Table of surface energy, minimum direct gap, electron affinity and mean nearest-neighbour distance for films that contain sodium

The table lists the surface energy, minimum direct gap, electron affinity and mean nearest-neighbour distance of 8 films that contain sodium, calculated with PBEsol in GPAW.

\begin{tabular}{lrrrrrr}
\hline
crystal & crystal structure & film & surface energy (J/m²) & minimum direct gap (eV) & electron affinity (eV) & mean nearest-neighbour distance (Å) \\
\hline
NaBF4(001) & Cmcm & 3.4 Å & 0.135 & 7.710 & 1.6 & 1.57 \\
NaAsF6(001) & Fm-3m & 4.0 Å & 0.091 & 5.438 & 4.0 & 1.83 \\
NaC(110) & I4\_1/acd & 9.5 Å & 0.453 & 3.273 & 1.6 & 1.89 \\
NaInSe2(11-20) & R-3m & 7.9 Å & 0.332 & 1.819 & 3.6 & 2.68 \\
Na2O(111) & antifluorite & 9.6 Å & 0.372 & 1.640 & 1.5 & 2.40 \\
NaBiS2(100) & Fdd2 & 9.9 Å & 0.568 & 0.989 & 3.9 & 2.68 \\
NaZnP(100) & P4/nmm & 12.0 Å & 0.595 & 0.757 & 3.0 & 2.58 \\
NaZnAs(100) & P4/nmm & 4.1 Å & 0.514 & 0.492 & 2.8 & 2.57 \\
\hline
\end{tabular}

Of all the crystals listed, NaBF4(001) has the largest minimum direct gap (7.710 eV) and NaZnAs(100) the smallest (0.492 eV). In most cases, a crystal with a higher surface energy has a smaller minimum direct gap. Against this tendency, NaBF4(001) has a higher surface energy than NaAsF6(001) (0.135 J/m² against 0.091 J/m²) and still a larger minimum direct gap (7.710 eV against 5.438 eV).